Calculations with HSE06@PBE in GPAW gave the band gap, ionisation energy and electron affinity of the 15 films with (11-20) faces in this table. Before these calculations, the crystal structures were relaxed with PBEsol.

<table>
<tr><th>crystal</th><th>crystal structure</th><th>film</th><th>band gap (eV)</th><th>ionisation energy (eV)</th><th>electron affinity (eV)</th></tr>
<tr><td>Al2O3(11-20)</td><td>R-3c</td><td>7.2 Å</td><td>5.0</td><td>8.281</td><td>3.3</td></tr>
<tr><td>LiGaO2(11-20)</td><td>R-3m</td><td>5.8 Å</td><td>4.2</td><td>7.314</td><td>3.1</td></tr>
<tr><td>MgZnO2(11-20)</td><td>P3m1</td><td>8.2 Å</td><td>3.9</td><td>7.213</td><td>3.3</td></tr>
<tr><td>AlBN2(11-20)</td><td>P3m1</td><td>7.1 Å</td><td>3.7</td><td>5.838</td><td>2.2</td></tr>
<tr><td>MgZn3O4(11-20)</td><td>P3m1</td><td>4.9 Å</td><td>3.7</td><td>7.308</td><td>3.7</td></tr>
<tr><td>Zn2SeS(11-20)</td><td>P3m1</td><td>5.8 Å</td><td>3.6</td><td>6.775</td><td>3.2</td></tr>
<tr><td>MgZnSe2(11-20)</td><td>P3m1</td><td>8.2 Å</td><td>3.4</td><td>6.702</td><td>3.3</td></tr>
<tr><td>Ca2SbBr(11-20)</td><td>P-6m2</td><td>10.6 Å</td><td>2.1</td><td>4.794</td><td>2.7</td></tr>
<tr><td>Ca2NCl(11-20)</td><td>R-3m</td><td>7.2 Å</td><td>2.1</td><td>3.546</td><td>1.5</td></tr>
<tr><td>AlGaInN3(11-20)</td><td>P3m1</td><td>4.9 Å</td><td>1.9</td><td>6.040</td><td>4.2</td></tr>
<tr><td>KSr2AsI2(11-20)</td><td>P-6m2</td><td>4.5 Å</td><td>1.8</td><td>3.923</td><td>2.1</td></tr>
<tr><td>AlSb(11-20)</td><td>wurtzite</td><td>8.7 Å</td><td>1.8</td><td>5.340</td><td>3.5</td></tr>
<tr><td>GaN(11-20)</td><td>R-3m</td><td>9.4 Å</td><td>1.4</td><td>4.862</td><td>3.5</td></tr>
<tr><td>InAlSb2(11-20)</td><td>R3m</td><td>9.0 Å</td><td>1.3</td><td>4.988</td><td>3.7</td></tr>
<tr><td>Al4Ga2Bi3Sb3(11-20)</td><td>–</td><td>9 Å, Bi at the surface</td><td>1.0</td><td>4.591</td><td>3.6</td></tr>
</table>

As a tendency, the band gap is larger where the ionisation energy is higher. InAlSb2(11-20) breaks this tendency: its ionisation energy is higher than that of Ca2NCl(11-20) (4.988 eV against 3.546 eV), yet its band gap is smaller (1.3 eV against 2.1 eV). The largest band gap belongs to Al2O3(11-20), at 5.0 eV, and the smallest band gap to Al4Ga2Bi3Sb3(11-20), at 1.0 eV.